The table below holds the substitution energy, change in volume per atom and maximum gap near the Fermi level of 14 oxygen-doped crystals, obtained from PBE calculations performed in the unnamed plane-wave code.

```
crystal    crystal structure                     defect  substitution energy (eV)  change in volume (%)  max. gap near the Fermi level (eV)
ScInN2                P4/mmm  O-doped, cell of 32 atoms                    -2.601                  0.28                               0.258
Y2ScAlN4                R-3m  O-doped, cell of 32 atoms                    -3.121                 -0.22                               0.386
Sr6GaN5             P6_3/mcm  O-doped, cell of 24 atoms                    -3.045                  0.15                               0.541
YSc3InN5                 R3m  O-doped, cell of 40 atoms                    -3.039                 -0.24                               0.564
TiPN3                   Amm2  O-doped, cell of 30 atoms                    -2.869                  0.36                               0.634
ScN                 P6_3/mmc  O-doped, cell of 32 atoms                    -2.744                 -0.28                               0.644
Sc4In3N7                C2/m  O-doped, cell of 28 atoms                    -2.419                  0.13                               1.454
Si3Ge3N8                 P-6  O-doped, cell of 42 atoms                    -0.108                  1.40                               2.093
Si3N4                   P31c  O-doped, cell of 28 atoms                     0.766                  1.41                               2.567
MgZnSi2N4               P2_1  O-doped, cell of 32 atoms                    -0.098                  1.70                               2.878
Al5GaN6                   Cm  O-doped, cell of 36 atoms                    -0.383                  1.03                               2.898
AlN                 wurtzite  O-doped, cell of 48 atoms                     0.162                  0.86                               3.727
Cs3AlF6                Fm-3m  O-doped, cell of 40 atoms                     4.189                  0.48                               4.565
LiF                rock salt  O-doped, cell of 54 atoms                     4.612                  0.50                               7.242
```

A higher substitution energy mostly goes with a larger maximum gap near the Fermi level. O-doped ScInN2 departs from this trend: its substitution energy of -2.601 eV exceeds the -3.039 eV of O-doped YSc3InN5, yet its maximum gap near the Fermi level of 0.258 eV is smaller than the 0.564 eV of O-doped YSc3InN5. Only neutral defects are treated, with energies computed for exchange of atoms with the pure elements.